### Table of formation energy, mean nearest-neighbour distance, maximum zone-centre phonon frequency without LO shift and minimum optical phonon frequency for crystals that contain aluminium

This table reports the formation energy, mean nearest-neighbour distance, maximum zone-centre phonon frequency without LO shift and minimum optical phonon frequency of 7 crystals that contain aluminium, calculated with MACE-MPA-0 using MACE.

| crystal | formation energy (eV/atom) | mean nearest-neighbour distance (Å) | max. phonon at Γ, no LO shift (cm⁻¹) | min. optical phonon at Γ (cm⁻¹) |
|---|---|---|---|---|
| La2ScAlO6 (R-3) | -3.56 | 2.043 | 677.9 | 40 |
| YAlO3 (cubic perovskite) | -3.34 | 2.009 | 744.7 | -47 |
| YAlSi2O7 (C2) | -3.19 | 1.713 | 950.0 | 111 |
| YScAl2O6 (P3m1) | -3.03 | 2.041 | 660.0 | -164 |
| KLuTaAlO6 (P4mm) | -3.01 | 2.059 | 792.0 | -79 |
| Nb6AlPt (Pm-3) | -0.33 | 2.663 | 227.9 | 68 |
| TaAlNiAg (F-43m) | 0.00 | 2.703 | 248.5 | 97 |

Of all entries, YScAl2O6 has the lowest minimum optical phonon frequency at -164 cm⁻¹, whereas YAlSi2O7 reaches 111 cm⁻¹, the highest minimum optical phonon frequency listed. Here the formation energy and the minimum optical phonon frequency appear to be largely unrelated. In the table of phonon frequencies, imaginary modes are listed as negative values. Their presence shows that the structure, as given, is not stable.